### Density of states near the Fermi level and Fermi velocity of crystals of space group R-3m from calculation

This table holds calculated values, not measured ones: the density of states near the Fermi level and Fermi velocity of 8 crystals of space group R-3m, obtained with PW91 in GPAW. The geometries were fixed in advance by a relaxation with PBEsol, and these calculations used them as they were. I did not calculate the mean atomic mass. It comes directly from the chemical formula.

| crystal | DOS within 0.2 eV of the Fermi level (states/eV per atom) | mean Fermi velocity (×10⁵ m/s) | mean atomic mass (u) |
|---|---|---|---|
| In2TeS | 0.485 | 7.254 | 97.32 |
| Hg2TeS | 0.511 | 5.780 | 140.21 |
| NaTiO2 | 0.607 | 1.947 | 25.71 |
| PdGeO2 | 0.619 | 2.488 | 52.76 |
| TiZn | 0.719 | 3.673 | 56.62 |
| TiMo3 | 0.794 | 5.384 | 83.93 |
| TiW3 | 0.861 | 4.815 | 149.85 |
| HfTi | 1.625 | 3.781 | 113.18 |

I find the highest Fermi velocity for In2TeS, 7.254 ×10⁵ m/s, and the lowest for NaTiO2, 1.947 ×10⁵ m/s. On the whole, the mean atomic mass is higher where the Fermi velocity is higher, though not in every case.

In2TeS and TiW3 go against this: with 7.254 ×10⁵ m/s against 4.815 ×10⁵ m/s, In2TeS has the higher Fermi velocity, while its mean atomic mass (97.32 u) is lower than that of TiW3 (149.85 u). The same kind of exception occurs with TiMo3 and HfTi. Although TiMo3 has a higher Fermi velocity (5.384 ×10⁵ m/s, versus 3.781 ×10⁵ m/s for HfTi), its mean atomic mass is lower, namely 83.93 u versus 113.18 u.